Crystals of space group P6_3/mmc and their calculated elastic constant C12, maximum zone-centre phonon frequency without LO shift and elastic constant C11

What you see in the table are the elastic constant C12, maximum zone-centre phonon frequency without LO shift and elastic constant C11 of 8 crystals of space group P6_3/mmc, calculated with r2SCAN using VASP.

| crystal | C12 (GPa) | max. phonon at Γ, no LO shift (cm⁻¹) | C11 (GPa) |
|---|---|---|---|
| Sn | 28 | 194.6 | 80 |
| Ag | 91 | 168.6 | 140 |
| MoB2 | 184 | 768.1 | 532 |
| MoN2 | 192 | 1127.5 | 546 |
| C | 96 | 1330.0 | 1225 |
| KHgSb | 30 | 127.1 | 77 |
| CsHgSb | 27 | 116.6 | 56 |
| Pd | 195 | 219.5 | 221 |

The elastic constant C11 and the maximum zone-centre phonon frequency without LO shift mostly go up together here. Where the elastic constant C11 is higher, the maximum zone-centre phonon frequency without LO shift is usually higher too. Ag and Sn go against the trend. Ag has the higher elastic constant C11 of the two (140 GPa versus 80 GPa), but its maximum zone-centre phonon frequency without LO shift of 168.6 cm⁻¹ is lower than the 194.6 cm⁻¹ we get for Sn. The maximum zone-centre phonon frequency without LO shift spans from 116.6 cm⁻¹ for CsHgSb up to 1330.0 cm⁻¹ for C.